**Computed elastic constant C33, formation energy and longitudinal speed of sound of crystals of space group I4mm**

The following table gives the elastic constant C33, formation energy and longitudinal speed of sound of 14 crystals of space group I4mm. The values are results of PET-OMAD-S calculations carried out in UPET.

| crystal | C33 (GPa) | formation energy (eV/atom) | longitudinal speed of sound (km/s) |
|---|---|---|---|
| Ti2NbCN2 | 516.65 | −1.43 | 8.8 |
| Nb2VCN2 | 580.65 | −0.97 | 8.0 |
| Zr2NbCN2 | 515.13 | −1.42 | 7.7 |
| YScInN3 | 266.02 | −1.21 | 7.0 |
| Zr2Hf2TiN5 | 531.66 | −1.93 | 6.7 |
| Ti3NbGe2 | 274.44 | −0.63 | 5.6 |
| ZrIrSi3 | 290.95 | −0.62 | 5.3 |
| CaIrSi3 | 190.84 | −0.68 | 5.0 |
| CuAgRu | 202.97 | 0.38 | 4.8 |
| SrCuGe3 | 109.56 | −0.39 | 4.0 |
| SrAgGe3 | 90.94 | −0.35 | 3.8 |
| LaGa3Pt | 148.08 | −0.84 | 3.8 |
| SrGa3Pt | 123.86 | −0.69 | 3.7 |
| BaGa3Pt | 113.88 | −0.65 | 3.5 |

The longitudinal speed of sound ranges from 3.5 km/s for BaGa3Pt to 8.8 km/s for Ti2NbCN2. The longitudinal speed of sound and the elastic constant C33 broadly go together: crystals whose longitudinal speed of sound is higher mostly have a higher elastic constant C33.

The tendency fails for Zr2NbCN2 relative to Zr2Hf2TiN5: the longitudinal speed of sound is higher for Zr2NbCN2 (7.7 km/s, as against 6.7 km/s), whereas the elastic constant C33 is lower (515.13 GPa, as against 531.66 GPa). Averaged over the 3 crystals that contain carbon, the longitudinal speed of sound is 8.2 km/s, against 4.8 km/s for the others.

It should be borne in mind that these calculations say nothing about whether every crystal listed can be synthesised. Some are known only on paper.